**Crystals that contain antimony: band gap and formation energy**

The table below gives the calculated band gap and formation energy of 14 crystals that contain antimony, obtained with r2SCAN+D3(BJ) in GPAW. The mean atomic mass is not a calculated result but follows from the formula.

| crystal | structure | band gap (eV) | mean atomic mass (u) | formation energy (eV/atom) |
|---|---|---|---|---|
| NaLi2Sb | Heusler | 1.220 | 40 | -0.7266 |
| AlBSbAs | R3m | 0.920 | 59 | -0.0527 |
| TaNbSb2C4 | P3m1 | 0.000 | 71 | 0.5866 |
| BiSbS3 | Cm | 1.162 | 85 | -0.3918 |
| Bi3SbS6 | Cm | 1.146 | 94 | -0.4096 |
| AlIn2Sb2As | P3m1 | 0.000 | 96 | -0.2734 |
| Sb4Te2Se3S | Cm | 0.612 | 101 | -0.2335 |
| Sb8TeSe3 | P3m1 | 0.000 | 112 | -0.0853 |
| Sb2Te2Se | P-1 | 0.266 | 116 | -0.1711 |
| Bi5Sb3Se12 | Pm | 1.107 | 118 | -0.3703 |
| Sc2BiSbTe6 | Pm | 0.802 | 119 | -0.8090 |
| SbAsI6 | R3 | 2.160 | 120 | -0.5648 |
| InSbTe3 | P2/m | 0.000 | 124 | -0.2546 |
| BiSbTe3 | P2_1/m | 0.492 | 143 | -0.1956 |

- On the whole, the band gap is smaller where the formation energy is higher.
- The tendency does not hold for AlBSbAs against AlIn2Sb2As: the formation energy is higher for AlBSbAs (-0.0527 eV/atom against -0.2734 eV/atom), whereas its band gap is larger (0.920 eV against 0.000 eV).
- Averaged over the 6 crystals that contain tellurium, the band gap is 0.362 eV. For the others it is 0.964 eV.